For each of 9 crystals with the rutile structure, the mean nearest-neighbour distance and lattice parameter c were calculated with PBE using the unnamed plane-wave code and are given in the table below.

```
crystal  mean nearest-neighbour distance (Å)  c (Å)
TaO2                                  2.0224  2.875
SnI2                                  3.2006  4.703
VO2                                   1.9222  2.838
GeI2                                  3.0143  4.411
TiO2                                  1.9580  2.964
RuSn2                                 2.6230  3.322
MnF2                                  2.1190  3.320
PbBr2                                 3.0637  4.621
IrO2                                  1.9753  3.180
```

Most crystals with a larger lattice parameter c also show a larger mean nearest-neighbour distance. TiO2 departs from the tendency relative to TaO2: a larger lattice parameter c (2.964 Å against 2.875 Å) with a smaller mean nearest-neighbour distance (1.9580 Å against 2.0224 Å). The mean nearest-neighbour distance is largest for SnI2, at 3.2006 Å, and smallest for VO2, at 1.9222 Å.